## Calculated degree of spin polarisation near the Fermi level and Fermi velocity of crystals that contain manganese

For 6 crystals that contain manganese I calculated the degree of spin polarisation near the Fermi level and Fermi velocity with revPBE, using VASP, and the following table sets out the results. These values rest on structures that had already been relaxed, using PBEsol rather than the present method.

<table>
<tr><th>crystal</th><th>degree of spin polarisation (%)</th><th>mean Fermi velocity (×10⁵ m/s)</th></tr>
<tr><td>MnInNiPt (F-43m)</td><td>29.1</td><td>5.470</td></tr>
<tr><td>MnInNiIr (F-43m)</td><td>25.3</td><td>3.990</td></tr>
<tr><td>MnCo3 (R-3m)</td><td>42.5</td><td>2.953</td></tr>
<tr><td>MnInNiPd (F-43m)</td><td>28.6</td><td>5.766</td></tr>
<tr><td>LaMnAu2 (P4/mmm)</td><td>21.5</td><td>4.452</td></tr>
<tr><td>MnInNiAu (F-43m)</td><td>29.2</td><td>5.930</td></tr>
</table>

Here Fermi velocity and degree of spin polarisation near the Fermi level do not follow each other in any obvious way.

Whether all of these crystals can actually be made is not something these calculations reveal, and some are known only on paper.